### Crystals with the Heusler structure and their lattice parameter a, elastic constant C44 and Young's modulus

We calculated the lattice parameter a, elastic constant C44 and Young's modulus of 11 crystals with the Heusler structure with PBEsol, using VASP, and collected the results in the table.

```
crystal  a (Å)  C44 (GPa)  Young's modulus (GPa)
ZnNi2Cu   5.63        134                 170.67
LiAl2Ir   5.99        113                 176.93
HfZnCu2   6.09         74                 128.15
LiAg2Si   6.17         67                 102.30
LiAg2Ge   6.30         56                  73.15
LuRu2Sn   6.46         82                 198.06
LiCdAg2   6.47         39                  33.89
LiAg2Sn   6.55         47                  58.04
LuInPd2   6.62         59                 109.30
YInPd2    6.69         44                  94.26
Ba2AuP    7.73         22                  63.31
```

There is a clear tendency in the table. Crystals whose Young's modulus is higher usually have an elastic constant C44 that is higher. One pair that goes against it is LuRu2Sn (Young's modulus 198.06 GPa, elastic constant C44 82 GPa) and ZnNi2Cu (Young's modulus 170.67 GPa, elastic constant C44 134 GPa). LuRu2Sn has the higher Young's modulus, yet its elastic constant C44 is lower. Take the 4 crystals that contain silver. Their mean Young's modulus is 66.84 GPa, against 134.38 GPa for the others.